# Crystals that contain copper compared by effective electron mass and minimum direct gap

Below are 7 crystals that contain copper. The effective electron mass and minimum direct gap shown for them are PBE results from CP2K. The geometries were fixed in advance. They had been relaxed with r2SCAN. The mean atomic mass needs no calculation of this kind. You can read it off the formula.

```
crystal           electron mass (mₑ)  minimum direct gap (eV)  mean atomic mass (u)
CuBiBr4 (R-3m)                  0.45                      0.7                 98.69
CuBiF4 (R-3m)                   1.01                      0.7                 58.09
CuBiCl4 (R-3m)                  0.93                      0.9                 69.05
RbTiCuN2 (P-4m2)                0.42                      1.2                 44.98
CsCu2I3 (Cmcm)                  0.27                      2.0                106.78
CsCu2Cl3 (Cmcm)                 0.41                      1.8                 61.06
Cu3AgO2 (Cmce)                  1.46                      0.5                 55.08
```

In the table, Cu3AgO2 has the largest effective electron mass. That value is 1.46 mₑ. At the other end sits CsCu2I3, with 0.27 mₑ. Put the minimum direct gap next to the effective electron mass. Where the minimum direct gap is larger, the effective electron mass is mostly smaller. Not every pair follows this. For CuBiCl4, the minimum direct gap is 0.9 eV, above the 0.7 eV of CuBiBr4. But the effective electron mass of CuBiCl4 is 0.93 mₑ, which is larger than the 0.45 mₑ of CuBiBr4. Here is a series where one element moves down a group: CuBiF4 1.01 mₑ, CuBiCl4 0.93 mₑ, CuBiBr4 0.45 mₑ. The effective electron mass goes down every time.